For 18 crystals that contain aluminium, the densities of states near the Fermi level were calculated with LDA, using CP2K, and are listed below. Before these calculations, all structures had been relaxed with PBE. The calculations do not determine the mean atomic mass, which the formula gives.

| crystal | mean atomic mass (u) | DOS within 0.2 eV of the Fermi level (states/eV per atom) |
|---|---|---|
| CrAlCoSb (P2_1) | 64.92 | 1.285 |
| TiAlNiCu (P4mm) | 49.27 | 0.926 |
| AlCo (P2_13) | 42.96 | 0.847 |
| YAlNi4 (P-6m2) | 58.44 | 0.697 |
| AlInBi2 (R-3m) | 139.94 | 0.618 |
| CrAlCuSb (P2_1) | 66.07 | 0.600 |
| Mn2AlSb (P2_1) | 64.65 | 0.588 |
| Al2Ni3Cu3 (R-3m) | 52.59 | 0.502 |
| Ti4AlInN2 (P-6m2) | 45.16 | 0.498 |
| Al3Ni2Cu3 (P-6m2) | 48.62 | 0.485 |
| ZnAl2 (I4/mcm) | 39.78 | 0.355 |
| Mg6AlSn (P-6m2) | 36.44 | 0.353 |
| RbAlCuN2 (P-4m2) | 40.80 | 0.351 |
| TiAl4Cu (Amm2) | 36.56 | 0.331 |
| AlNi (P2_13) | 42.84 | 0.313 |
| Al5Cu3 (Pm) | 40.69 | 0.297 |
| CaAl2Si2 (P-3m1) | 30.04 | 0.134 |
| Al2GaAs2N (Imm2) | 47.92 | 0.033 |

The density of states near the Fermi level is highest for CrAlCoSb, at 1.285 states/eV per atom, and lowest for Al2GaAs2N, at 0.033 states/eV per atom. Across the table, the density of states near the Fermi level mostly increases with the mean atomic mass. Compared with ZnAl2, Al2GaAs2N has a higher mean atomic mass (47.92 u against 39.78 u) but a density of states near the Fermi level that is lower (0.033 states/eV per atom against 0.355 states/eV per atom). This pair runs against the tendency. Likewise, Al2Ni3Cu3 has a higher mean atomic mass than AlCo (52.59 u against 42.96 u) and still shows a lower density of states near the Fermi level (0.502 states/eV per atom against 0.847 states/eV per atom). A similar mean atomic mass does not imply a similar density of states near the Fermi level: CrAlCoSb has 64.92 u and 1.285 states/eV per atom, Mn2AlSb has 64.65 u and 0.588 states/eV per atom.